The following band gaps values were obtained from GPAW calculations with PBE0@PBE. The set comprised 10 crystals that contain sulfur. Structural relaxation had been done separately, with PBEsol. The mean atomic mass listed was obtained from the formula of each crystal.

```
crystal           mean atomic mass (u)  band gap (eV)
Y2Tl2Te3S (Cm)                     125          2.125
Cd2TeS (Cm)                         96          2.332
Cd2SeS (Cm)                         84          2.393
KLuS2 (R-3m)                        70          4.012
SICl (R-3)                          65          2.642
LiTaS3 (R3c)                        57          1.944
Ba2SrSO6 (Fm-3m)                    49          6.443
MgS (P6_3mc)                        28          5.195
Li4SeS (P4/mmm)                     23          4.493
Li4SO (P-43m)                       13          4.495
```

In most cases, the crystals with the higher mean atomic mass showed the smaller band gap. Cd2SeS and LiTaS3 went against this trend. Cd2SeS had the higher mean atomic mass of the two (84 u against 57 u), yet its band gap was larger: 2.393 eV against 1.944 eV. The tendency likewise did not hold for Ba2SrSO6 and Li4SeS. The mean atomic mass of Ba2SrSO6 was higher at 49 u, compared with 23 u for Li4SeS, while its band gap was larger, at 6.443 eV compared with 4.493 eV. The largest band gap in the table belonged to Ba2SrSO6, at 6.443 eV, and the smallest to LiTaS3, at 1.944 eV.